The formation energy, net spin moment per atom outside the frozen 4f shells and lattice parameter a of 7 crystals of space group Im-3m that contain tin are given in the table below. None of these values is measured: each was calculated with PBE in VASP.

| crystal | formation energy (eV/atom) | net moment per atom, without frozen 4f (μB) | a (Å) |
|---|---|---|---|
| Dy4Ni6RhSn6 | -0.543 | 0.000 | 8.631 |
| Tb4Fe7Sn6 | -0.173 | 0.480 | 8.689 |
| Ho4Mn7Sn6 | -0.193 | 0.778 | 8.837 |
| Tm4CrGa6Sn6 | -0.341 | 0.094 | 9.047 |
| Tm4Ga6NiSn6 | -0.368 | 0.000 | 9.061 |
| Tb4CrGa6Sn6 | -0.408 | 0.106 | 9.107 |
| Dy3Fe6Sn2 | -0.122 | 1.065 | 9.225 |

Taking the 3 crystals that contain gallium on their own gives a mean net spin moment per atom outside the frozen 4f shells of 0.067 μB, while the rest of the table averages 0.581 μB. On the whole, crystals with a larger net spin moment per atom outside the frozen 4f shells also have a higher formation energy, although the pattern is not perfect. One exception concerns Ho4Mn7Sn6 and Tb4Fe7Sn6. The net spin moment per atom outside the frozen 4f shells is larger for Ho4Mn7Sn6 (0.778 μB) than for Tb4Fe7Sn6 (0.480 μB), while the formation energy of Ho4Mn7Sn6, at -0.193 eV/atom, is lower than that of Tb4Fe7Sn6, at -0.173 eV/atom.